We calculated the Young's modulus, Debye temperature and elastic constant C12 of 10 crystals that contain zinc with CHGNet 0.3.0 in the chgnet package. The table collects the results.

```
crystal	structure	Young's modulus (GPa)	elastic Debye temperature (K)	C12 (GPa)
LiZnN	half-Heusler	97.57	424.92	85
Y2ZnNiO6	R-3	124.70	416.07	159
ZnO	rock salt	114.04	387.01	139
ZnS	rock salt	81.38	327.11	53
ZnS	wurtzite	60.68	291.37	49
ZnSnP2	I-42d	32.93	192.71	54
ZnCd3S4	P-43m	30.52	180.69	48
HfZn2	cubic Laves	53.44	179.94	74
LaZn	CsCl type	22.02	124.86	42
ZnCd3Te4	P-43m	8.62	76.57	32
```

The elastic constant C12 ranges from 32 GPa for ZnCd3Te4 to 159 GPa for Y2ZnNiO6. A higher Young's modulus mostly goes with a higher elastic constant C12. One exception is ZnS (rock salt), whose Young's modulus (81.38 GPa) is higher than that of HfZn2 (53.44 GPa) while its elastic constant C12 (53 GPa) is lower than that of HfZn2 (74 GPa).